The data cover 10 crystals that contain titanium. Their elastic constant C12, shear modulus and transverse speed of sound were computed in MACE 0.3.16 at the MACE-MPA-0 level.

```json
[
  {"crystal": "Ti4NbN5", "structure": "I4/mmm", "C12 (GPa)": 229.5, "shear modulus (GPa)": 146, "transverse speed of sound (km/s)": 4.9},
  {"crystal": "TiTaMoC3", "structure": "P3m1", "C12 (GPa)": 181.7, "shear modulus (GPa)": 192, "transverse speed of sound (km/s)": 4.5},
  {"crystal": "ZrTi2NbN4", "structure": "R3m", "C12 (GPa)": 173.1, "shear modulus (GPa)": 127, "transverse speed of sound (km/s)": 4.4},
  {"crystal": "La3TiAl2O9", "structure": "P4/mmm", "C12 (GPa)": 132.2, "shear modulus (GPa)": 110, "transverse speed of sound (km/s)": 4.2},
  {"crystal": "TiSiO4", "structure": "P-3m1", "C12 (GPa)": 82.8, "shear modulus (GPa)": 27, "transverse speed of sound (km/s)": 3.8},
  {"crystal": "TiRu", "structure": "CsCl type", "C12 (GPa)": 138.4, "shear modulus (GPa)": 102, "transverse speed of sound (km/s)": 3.5},
  {"crystal": "ZrTi5O6", "structure": "P-62m", "C12 (GPa)": 127.7, "shear modulus (GPa)": 62, "transverse speed of sound (km/s)": 3.3},
  {"crystal": "TiCu2", "structure": "P6/mmm", "C12 (GPa)": 111.5, "shear modulus (GPa)": 50, "transverse speed of sound (km/s)": 2.6},
  {"crystal": "Y3TiO6", "structure": "P-62m", "C12 (GPa)": 71.2, "shear modulus (GPa)": 25, "transverse speed of sound (km/s)": 2.5},
  {"crystal": "TiNb2", "structure": "CdI2 type", "C12 (GPa)": 133.9, "shear modulus (GPa)": 24, "transverse speed of sound (km/s)": 1.8}
]
```

The elastic constant C12 mostly rises with the shear modulus. Crystals with a higher shear modulus usually show a higher elastic constant C12. TiCu2 and TiNb2 form an exception. The shear modulus of TiCu2 is 50 GPa, against 24 GPa for TiNb2. The elastic constant C12 of TiCu2 is 111.5 GPa, which is lower than the 133.9 GPa of TiNb2. For the 3 crystals that contain niobium, the elastic constant C12 averages 178.8 GPa. For all others it averages 120.8 GPa. The highest elastic constant C12 in the table belongs to Ti4NbN5, at 229.5 GPa. The lowest belongs to Y3TiO6, at 71.2 GPa.